For 17 crystals that contain phosphorus, the Debye temperature and density were calculated with PET-OMat-S in UPET 0.3.1. The results follow.

| crystal | structure | elastic Debye temperature (K) | density (g/cm³) |
|---|---|---|---|
| TaGaCd2P4 | Pmm2 | 216.20 | 5.17 |
| In2AsP | Pmn2_1 | 260.09 | 4.97 |
| AlIn7Sb2P6 | Pm | 263.33 | 4.68 |
| La5As4P | Immm | 270.57 | 5.81 |
| In3AsP2 | C222_1 | 271.91 | 4.85 |
| In2CdSnP4 | I-42m | 289.70 | 4.61 |
| SnP | rock salt | 317.27 | 5.67 |
| Al2Ga3SbAs3P | Cm | 333.86 | 4.38 |
| MgCuP | P6_3/mmc | 341.45 | 4.20 |
| Ga4SbP3 | P-43m | 351.24 | 4.45 |
| Ga2InP3 | P6_3mc | 357.03 | 4.23 |
| WP | I4_1md | 405.04 | 12.15 |
| MgVP2 | P6_3/mmc | 449.15 | 3.54 |
| Li5ZrP3 | C2/c | 462.95 | 2.27 |
| NbFeP | half-Heusler | 520.77 | 6.89 |
| Cr2AsP | Pmn2_1 | 531.92 | 6.53 |
| B2SbP | P-4m2 | 605.67 | 4.89 |

The highest density in the table belongs to WP (12.15 g/cm³), the lowest to Li5ZrP3 (2.27 g/cm³). Knowing the density of a crystal in this table says little about its Debye temperature. The density hardly separates In3AsP2 (4.85 g/cm³) from B2SbP (4.89 g/cm³). Their Debye temperatures, 271.91 K and 605.67 K, differ distinctly.